We calculated the maximum shift of a host atom and defect formation energy of 8 hydrogen interstitials with SevenNet-0 in SevenNet and list the results below.

| crystal | crystal structure | defect | max. shift of a host atom (Å) | defect formation energy (eV) |
|---|---|---|---|---|
| NbRu3 | Cu3Au type | H interstitial, cell of 33 atoms | 0.02 | -0.3 |
| Co | I4/mmm | H interstitial, +2.4% biaxial strain in the (001) plane, cell of 28 atoms | 0.06 | -0.3 |
| YAs | rock salt | H interstitial, cell of 33 atoms | 0.07 | 0.3 |
| YScInN3 | P3m1 | H interstitial, cell of 25 atoms | 0.08 | 1.0 |
| TiNbAl6 | C2/m | H interstitial, cell of 25 atoms | 0.16 | 0.5 |
| AlN | zinc blende | H interstitial, cell of 33 atoms | 0.16 | 1.3 |
| GaN | wurtzite | H interstitial, cell of 37 atoms | 0.20 | 1.9 |
| SnP | rock salt | H interstitial, cell of 33 atoms | 0.31 | 0.9 |

Ordered by maximum shift of a host atom, the crystals fall roughly into the same order of defect formation energy. The trend does not hold for the H interstitial in SnP relative to the H interstitial in AlN. The maximum shift of a host atom is larger for the H interstitial in SnP (0.31 Å) than for the H interstitial in AlN (0.16 Å), while the defect formation energy is lower for the H interstitial in SnP (0.9 eV) than for the H interstitial in AlN (1.3 eV). A mean defect formation energy of 1.4 eV is found for the 3 crystals that contain nitrogen, compared with 0.2 eV for all others. Energies are for neutral defects, with the pure elements as the source and sink of exchanged atoms.